### Crystals of space group Pmm2 that contain antimony and their band gap and shear modulus

We look at the band gap and shear modulus of 14 crystals of space group Pmm2 that contain antimony. The numbers are calculated, not measured. The method is PBEsol, and the program is the unnamed code.

| crystal | band gap (eV) | shear modulus (GPa) |
|---|---|---|
| AlIn3SbAsP2 | 0.29 | 29.56 |
| Al4SbAsP2 | 0.45 | 39.02 |
| AlGaSbP | 0.24 | 37.24 |
| In6Sb3AsP2 | 0.00 | 23.72 |
| AlGa3SbP3 | 0.47 | 44.40 |
| Al3InSbAsP2 | 0.71 | 35.50 |
| GaIn3Sb3N | 0.00 | 18.73 |
| AlGa3SbAsP2 | 0.49 | 42.32 |
| GaIn3Sb3P | 0.00 | 24.52 |
| GaIn3Sb4 | 0.00 | 21.67 |
| Al6Sb3AsP2 | 0.79 | 34.45 |
| AlGa2InSb4 | 0.15 | 27.25 |
| Al5InSb6 | 0.97 | 27.55 |
| GaIn3Sb3As | 0.00 | 23.49 |

A larger band gap usually means a higher shear modulus in this table. The link is a tendency, not an exact one. Al5InSb6 and Al4SbAsP2 do not fit the tendency. Al5InSb6 has a larger band gap (0.97 eV, against 0.45 eV for Al4SbAsP2). Its shear modulus is lower all the same (27.55 GPa, against 39.02 GPa). Likewise, compare Al6Sb3AsP2 with AlGa3SbP3. The band gap of Al6Sb3AsP2 is 0.79 eV, and that of AlGa3SbP3 is 0.47 eV. The larger band gap belongs to Al6Sb3AsP2. The shear modulus of Al6Sb3AsP2 is nevertheless lower, with 34.45 GPa against 44.40 GPa. Consider the 9 crystals that contain aluminium. Their band gap averages 0.51 eV. For all other crystals, the average is 0.00 eV. PBEsol tends to give band gaps below the measured values.